Point defects in crystals that contain selenium: calculated gap between filled and empty levels and maximum shift of a host atom

Each row of the table below is one of 12 point defects in crystals that contain selenium. The columns give the gap between filled and empty levels and maximum shift of a host atom, which we calculated with PBEsol in VASP.

| crystal | crystal structure | defect | gap between filled and empty levels (eV) | max. shift of a host atom (Å) |
|---|---|---|---|---|
| ZrHfSe4 | – | Hf-on-Zr antisite, sheet, cell of 36 atoms | 0.3 | 0.0 |
| CdPb2SeS2 | P3m1 | S-on-Se antisite, cell of 24 atoms | 0.6 | 0.1 |
| Pb3SeS2 | P-3m1 | Pb-on-Se antisite, cell of 36 atoms | 0.0 | 0.1 |
| Cd2SeS | P-4m2 | S-on-Se antisite, +1.5% biaxial strain in the (001) plane, cell of 32 atoms | 0.7 | 0.1 |
| Mg4TeSe2S | Cm | Li interstitial, cell of 33 atoms | 0.0 | 0.2 |
| MgZn3SeS3 | R3m | Zn vacancy (next to 3 S and 1 Se), cell of 31 atoms | 0.0 | 0.3 |
| TlBiTeSe | R3m | Te-on-Tl antisite, cell of 28 atoms | 0.0 | 0.5 |
| MgHgTeSe | R3m | H interstitial, cell of 29 atoms | 0.0 | 0.5 |
| NbSeS | – | S vacancy, sheet, cell of 35 atoms | 0.0 | 0.6 |
| Sn3SeS2 | P-3m1 | Se interstitial, cell of 25 atoms | 0.0 | 0.6 |
| CdHgSeS | R3m | Hg-on-Se antisite, −3% biaxial strain in the (0001) plane, cell of 28 atoms | 0.0 | 0.8 |
| Zn6TeSeS4 | P3m1 | Se interstitial, cell of 37 atoms | 0.8 | 1.5 |

Looking down the maximum shift of a host atom column, we found the largest value for the Se interstitial in Zn6TeSeS4 (1.5 Å) and the smallest for the Hf-on-Zr antisite in ZrHfSe4 (0.0 Å). In this set of crystals, the maximum shift of a host atom told us little about the gap between filled and empty levels. We saw no clear pattern between them.